The table lists the defect formation energy and density of states near the Fermi level of 12 point defects in crystals that contain tin, calculated with PBEsol in VASP.

```
crystal	crystal structure	defect	defect formation energy (eV)	DOS within 0.4 eV of the Fermi level (states/eV per atom)
Ta6GeSn	Pm-3	Ge vacancy, cell of 31 atoms	4.863	0.987
Cu2AuSn3	C2/m	N interstitial, cell of 25 atoms	2.184	0.351
SiSn9	R3m	Sn vacancy (site 5 of 9), cell of 29 atoms	1.582	0.307
Ge2Sn3C	P3m1	Ge interstitial, cell of 25 atoms	1.295	0.279
TaSnS2	P6_3/mmc	Ta interstitial, cell of 33 atoms	1.211	0.277
Ge3Sn	Cm	Ge vacancy (site 8 of 9), cell of 23 atoms	2.006	0.259
Ge5Sn3	R3m	Sn vacancy (site 1 of 3), cell of 31 atoms	2.333	0.251
Si4Ge3Sn2C3	P3m1	Sn vacancy (4-fold site), cell of 35 atoms	4.440	0.241
In2CdSnO4	Pmm2	Sn-on-Cd antisite, cell of 32 atoms	-0.016	0.208
Si3Ge2Sn2C3	P3m1	Li interstitial, cell of 31 atoms	0.506	0.142
Si3Sn2	R3m	Sn-on-Si antisite (site 6 of 6), cell of 30 atoms	-0.664	0.140
Si4Ge3Sn	P3m1	Ge-on-Si antisite (next to 1 Ge and 3 Sn), cell of 32 atoms	-0.074	0.088
```

At the ends of the range of the density of states near the Fermi level stand the Ge vacancy in Ta6GeSn (0.987 states/eV per atom) and the Ge-on-Si antisite in Si4Ge3Sn (0.088 states/eV per atom). A higher defect formation energy mostly goes with a higher density of states near the Fermi level. An exception is seen for the Sn vacancy in Si4Ge3Sn2C3 and the Sn vacancy in SiSn9: the Sn vacancy in Si4Ge3Sn2C3 has the higher defect formation energy of the two (4.440 eV against 1.582 eV), yet its density of states near the Fermi level is lower (0.241 states/eV per atom against 0.307 states/eV per atom).

Defect energies are given for neutral defects, with atoms exchanged with the pure elements.